Results for crystals that contain strontium: formation energy, volume per atom and density

We calculated the formation energy, volume per atom and density of 8 crystals that contain strontium with PBE, using Quantum ESPRESSO, and collect the results here.

```
crystal,structure,formation energy (eV/atom),volume per atom (Å³),density (g/cm³)
SrCd2Si2,P-3m1,-0.011,25.67,4.77
SrGe2,CdI2 type,-0.498,25.98,4.96
SrCdGeTe4,P-42m,-0.614,35.18,5.28
BaSrAs,I4/mmm,-0.824,35.41,4.69
Ba2SrSn4PbO12,I4/mmm,-1.918,14.20,7.23
SrCaBr4,R-3m,-2.150,32.57,3.80
Sr2LaFeO6,R-3,-2.389,14.25,5.43
BaSrScNbO6,P4/nmm,-3.066,13.99,5.45
```

The density spans from 3.80 g/cm³ for SrCaBr4 to 7.23 g/cm³ for Ba2SrSn4PbO12. In general, crystals with a larger volume per atom have a lower density, although the relation is only approximate. Compare SrCdGeTe4 and SrCd2Si2. The volume per atom is larger for SrCdGeTe4 (35.18 Å³ against 25.67 Å³), but the density of SrCdGeTe4 is higher (5.28 g/cm³ against 4.77 g/cm³), contrary to the trend. The higher density of SrCdGeTe4 comes from the mass of its atoms. Their average is 111.87 u, against 73.72 u for SrCd2Si2, which more than makes up for the larger volume per atom of SrCdGeTe4. A similar volume per atom does not mean a similar density. For Ba2SrSn4PbO12 and BaSrScNbO6 the volume per atom is 14.20 Å³ and 13.99 Å³, but the density is 7.23 g/cm³ and 5.45 g/cm³.